The table below lists the electron affinity and minimum direct gap of 8 films with (10-10) faces. All values were calculated with HSE06 in VASP 6.6.1. Before these calculations, the crystal structures had been relaxed with r2SCAN.

| crystal | crystal structure | film | electron affinity (eV) | minimum direct gap (eV) |
|---|---|---|---|---|
| InN(10-10) | wurtzite | 9.2 Å | 4.66 | 0.996 |
| MgPb3S4(10-10) | R-3m | 5.8 Å | 4.24 | 1.300 |
| ZnHgS2(10-10) | P6_3mc | 10.2 Å | 4.39 | 1.657 |
| CdSe(10-10) | wurtzite | 11.4 Å | 4.22 | 2.032 |
| MgTe(10-10) | NiAs type | 14.5 Å | 4.19 | 2.208 |
| GaSb(10-10) | wurtzite | 3.7 Å | 3.47 | 2.277 |
| SiC(10-10) | wurtzite | 10.7 Å, H-capped | 1.84 | 4.087 |
| Al5GaN6(10-10) | P31m | 14.1 Å | 2.41 | 4.230 |

Comparing any two crystals in the table, the one with the larger minimum direct gap will usually have the smaller electron affinity. This is a general pattern rather than a rule without exceptions. ZnHgS2(10-10) does not follow this pattern. Its minimum direct gap of 1.657 eV is larger than the 1.300 eV of MgPb3S4(10-10), yet its electron affinity, 4.39 eV, is larger than that of MgPb3S4(10-10) (4.24 eV).